Using SevenNet with SevenNet-l3i5+D3(BJ), the change in volume per atom and substitution energy were calculated for each of 9 selenium-doped crystals, and the table records the results.

| crystal | crystal structure | defect | change in volume (%) | substitution energy (eV) |
|---|---|---|---|---|
| Li3Bi | P6_3/mmc | Se-doped, cell of 24 atoms | −1.821 | −1.361 |
| Mo2TeS3 | P3m1 | Se-doped, cell of 24 atoms | −0.859 | −0.991 |
| Ga4In3As2P5 | Cm | Se-doped, cell of 28 atoms | 0.673 | −0.453 |
| Bi4Te3S3 | R3m | Se-doped, cell of 30 atoms | 0.689 | 0.198 |
| Li2CdSnS4 | Pmn2_1 | Se-doped, cell of 32 atoms | 0.931 | 0.382 |
| Cu3PS4 | Pmn2_1 | Se-doped, cell of 32 atoms | 1.111 | 0.584 |
| NaAgBr2 | R-3m | Se-doped, cell of 28 atoms | −0.766 | 1.764 |
| GeS2 | P4_2/nmc | Se-doped, cell of 24 atoms | 0.923 | 2.405 |
| GaAl3N4 | Pm-3m | Se-doped, cell of 32 atoms | 8.044 | 5.991 |

On the whole, the change in volume per atom was larger where the substitution energy was higher. For Se-doped NaAgBr2 compared with Se-doped Bi4Te3S3, the tendency was reversed. The substitution energy was 1.764 eV against 0.198 eV, while the change in volume per atom was −0.766 % against 0.689 %, so Se-doped NaAgBr2 had the higher substitution energy and still the smaller change in volume per atom.

Another departure appeared when Se-doped GeS2 was compared with Se-doped Cu3PS4. Although Se-doped GeS2 had a higher substitution energy (2.405 eV versus 0.584 eV), the change in volume per atom we obtained for it, 0.923 %, was smaller than that of Se-doped Cu3PS4, which was 1.111 %. In this set, the change in volume per atom ranged from −1.821 % for Se-doped Li3Bi to 8.044 % for Se-doped GaAl3N4.